The table lists the transverse speed of sound, elastic constant C44 and Young's modulus of 10 crystals of two elements, calculated with PET-MAD-S 1.6 in UPET.

```
crystal	transverse speed of sound (km/s)	C44 (GPa)	Young's modulus (GPa)
V4C (Pm-3m)	1.7	9.16	48.77
Ag3Au2 (R-3m)	1.4	24.14	75.86
BaF2 (fluorite)	2.4	30.25	73.67
Al3Te4 (Fd-3m)	2.2	32.24	60.84
ZrOs (CsCl type)	2.4	56.03	196.84
Zr5As4 (P6_3/mcm)	2.9	57.05	157.94
LiGa (Fd-3m)	3.0	59.59	91.34
Si7C (I-42m)	5.3	89.30	176.91
PtRu9 (P-6m2)	3.2	117.82	358.73
InN (rock salt)	3.5	134.19	267.34
```

Crystals with a higher transverse speed of sound tend to have a higher elastic constant C44, although not without exception. An exception is V4C: its transverse speed of sound is higher than that of Ag3Au2 (1.7 km/s against 1.4 km/s), yet its elastic constant C44 is lower (9.16 GPa against 24.14 GPa).